Here I collect 10 crystals of three elements together with their volume per atom and minimum optical phonon frequency. All values come from my own r2SCAN calculations in the unnamed code.

```
crystal	volume per atom (Å³)	min. optical phonon at Γ (cm⁻¹)
ZnSnAs2 (I-42d)	25.3	65.91
TiAlCu2 (P4/mmm)	13.7	147.60
YGa4N5 (C2/m)	10.6	-135.22
AlGa5N6 (P3m1)	11.2	80.87
LiAlTe2 (I-42d)	30.2	54.53
WMoO6 (P4/n)	13.6	-185.30
InI3O9 (P6_3)	16.3	45.38
Au2SiP2 (Cmcm)	19.7	-106.40
Li3Ag5O4 (C2/m)	14.7	-189.15
ZnCd5Te6 (P3m1)	34.1	19.08
```

Here minimum optical phonon frequency and volume per atom do not follow each other in any obvious way. Of the crystals in the table, ZnCd5Te6 has the largest volume per atom (34.1 Å³) and YGa4N5 the smallest (10.6 Å³). Keep in mind how I read this table: any negative phonon frequency is an imaginary one, so the structure it belongs to is not stable in this form.